**Computed surface energy, ionisation energy and mean nearest-neighbour distance for films with (100) faces**

Using the unnamed code with PBE, the surface energy, ionisation energy and mean nearest-neighbour distance were calculated for 18 films with (100) faces, and the results are collected below.

\begin{tabular}{lrrrrr}
\hline
crystal & crystal structure & film & surface energy (J/m²) & ionisation energy (eV) & mean nearest-neighbour distance (Å) \\
\hline
NbAlO4(100) & C2/m & 17.5 Å & 1.4 & 7.6 & 1.871 \\
Ta2O5(100) & Cmmm & 7.7 Å & 0.6 & 6.5 & 1.904 \\
Al3AsN2(100) & Imm2 & 9.9 Å & 0.8 & 5.2 & 1.971 \\
Zn2CdO3(100) & Cmc2\_1 & 15.4 Å & 0.8 & 6.3 & 2.000 \\
ZrO2(100) & P4\_2/nmc & 16.3 Å & 1.1 & 5.7 & 2.059 \\
Sr2ZrSnO6(100) & P4/mbm & 5.8 Å & 0.9 & 5.4 & 2.101 \\
Na3BiO4(100) & I-42m & 7.9 Å & 0.7 & 5.9 & 2.104 \\
Sr2ZrHfO6(100) & I4/m & 8.7 Å & 1.1 & 5.8 & 2.127 \\
GaIn2As2N(100) & Imm2 & 3.9 Å & 0.3 & 5.3 & 2.154 \\
CuAsS(100) & Pnma & 17.1 Å & 0.3 & 4.3 & 2.277 \\
Nb2S5(100) & C2 & 7.8 Å & 0.0 & 6.4 & 2.281 \\
GaAlAs2(100) & Pmn2\_1 & 10.1 Å & 0.6 & 5.1 & 2.465 \\
LaAgSO(100) & P4/nmm & 16.4 Å & 0.8 & 4.0 & 2.466 \\
Ga2InAs3(100) & Imm2 & 8.2 Å & 0.5 & 4.9 & 2.504 \\
Ca4P2O(100) & I4/mmm & 11.3 Å & 0.9 & 2.9 & 2.518 \\
Cd5Se4S(100) & Imm2 & 8.7 Å & 0.3 & 5.8 & 2.585 \\
Sc2GeTe3Se(100) & Imm2 & 8.7 Å & 0.2 & 4.7 & 2.722 \\
In2SbAs(100) & P-4m2 & 20.4 Å & 0.4 & 4.6 & 2.748 \\
\hline
\end{tabular}

The table shows ionisation energy and mean nearest-neighbour distance moving in opposite directions: where the ionisation energy is higher, the mean nearest-neighbour distance is mostly smaller. Nb2S5(100) and Al3AsN2(100) run against this tendency. The ionisation energy of Nb2S5(100) is higher (6.4 eV against 5.2 eV), yet its mean nearest-neighbour distance is larger (2.281 Å against 1.971 Å). Cd5Se4S(100) and CuAsS(100) also do not follow the trend. The ionisation energy is higher for Cd5Se4S(100) (5.8 eV) than for CuAsS(100) (4.3 eV), while the mean nearest-neighbour distance of Cd5Se4S(100) (2.585 Å) is larger than that of CuAsS(100) (2.277 Å). Of all entries, the ionisation energy is highest for NbAlO4(100), at 7.6 eV, and lowest for Ca4P2O(100), at 2.9 eV.